In this experiment the volume per atom and formation energy of 15 crystals that contain ruthenium were computed with PBE, and VASP was used for all runs. The table collects the results.

| crystal | volume per atom (Å³) | formation energy (eV/atom) |
|---|---|---|
| HfRu2MoN2 (P4mm) | 12.78 | 0.180 |
| V8RuSi2Sn4 (I-42m) | 15.99 | -0.146 |
| Ti7Al4Ru3 (P4mm) | 15.68 | -0.482 |
| CoPtRuSi6 (Cmmm) | 14.73 | -0.401 |
| CoPtRu2Si8 (P2/m) | 14.89 | -0.359 |
| Al12CuRu (Amm2) | 16.00 | -0.137 |
| FeRuSb4 (P2_12_12) | 21.01 | -0.120 |
| RuWO4 (Pmmm) | 11.09 | -1.480 |
| RuBC (P6_3mc) | 8.67 | 0.248 |
| Al5Co2Ru3 (C2/m) | 12.85 | -0.635 |
| RuRe (P-3m1) | 14.36 | -0.033 |
| CoNi2Ru2Si10 (Imm2) | 13.94 | -0.370 |
| Ru7Si4 (P-6m2) | 14.33 | -0.199 |
| NiRuBi2 (P-3m1) | 20.60 | 0.169 |
| RuS2 (rutile) | 17.51 | -0.254 |

The highest formation energy in this set belongs to RuBC (0.248 eV/atom) and the lowest to RuWO4 (-1.480 eV/atom). For this set of crystals, knowing the formation energy says little about the volume per atom.